**Calculated volume per atom and density of crystals that contain gadolinium**

The table below lists the volume per atom and density of 10 crystals that contain gadolinium, as calculated with MACE-MPA-0 in MACE. No calculation enters the mean atomic mass, which is determined by the formula of each crystal.

\begin{tabular}{lrrrr}
\hline
crystal & structure & volume per atom (Å³) & density (g/cm³) & mean atomic mass (u) \\
\hline
NdGdV2O6 & P4/mmm & 12.107 & 6.8 & 49.94 \\
Gd2CuO4 & I4/mmm & 13.017 & 8.1 & 63.15 \\
GdNi3B & Pm-3m & 13.165 & 8.7 & 68.83 \\
GdAl2 & cubic Laves & 20.634 & 5.7 & 70.40 \\
LiGd & CsCl type & 26.138 & 5.2 & 82.09 \\
Gd2MgGe2 & P4/mbm & 23.243 & 6.9 & 96.81 \\
GdNi & Cmcm & 20.716 & 8.7 & 107.97 \\
GdZn & CsCl type & 23.542 & 7.9 & 111.31 \\
GdGa & Cmcm & 25.072 & 7.5 & 113.49 \\
GdGa & CsCl type & 23.747 & 7.9 & 113.49 \\
\hline
\end{tabular}

The largest volume per atom in the table belongs to LiGd (26.138 Å³), the smallest to NdGdV2O6 (12.107 Å³). Taken as a whole, the data suggest that a larger volume per atom is usually accompanied by a higher mean atomic mass. LiGd and GdZn illustrate that the relation is not strict: LiGd has the larger volume per atom of the two (26.138 Å³ against 23.542 Å³), yet the lower mean atomic mass (82.09 u against 111.31 u).